Calculated density and minimum direct gap for 8 crystals that contain cadmium. Method PBEsol, program VASP.

| crystal | structure | density (g/cm³) | minimum direct gap (eV) |
|---|---|---|---|
| Mg3CdS4 | Amm2 | 2.7 | 2.465 |
| Mg3Cd3Te4S2 | Pm | 4.5 | 0.777 |
| BeCdSeS | R3m | 4.7 | 1.859 |
| Mg4CdO5 | I-4m2 | 3.8 | 1.810 |
| Cd5HgSe3S3 | P3m1 | 5.7 | 0.293 |
| Mg4CdO5 | Cm | 3.8 | 1.906 |
| Cd4GeS6 | Cc | 4.7 | 1.306 |
| Zn4CdO5 | Imm2 | 6.0 | 0.257 |

Mg3CdS4 has the largest minimum direct gap in the table, 2.465 eV. Zn4CdO5 has the smallest, 0.257 eV. Where the density is higher, the minimum direct gap is mostly smaller. Exception: BeCdSeS has the higher density (4.7 g/cm³ vs 4.5 g/cm³ for Mg3Cd3Te4S2), but its minimum direct gap is larger (1.859 eV vs 0.777 eV). Mean minimum direct gap: 1.740 eV for the 4 crystals that contain magnesium, 0.929 eV for the others.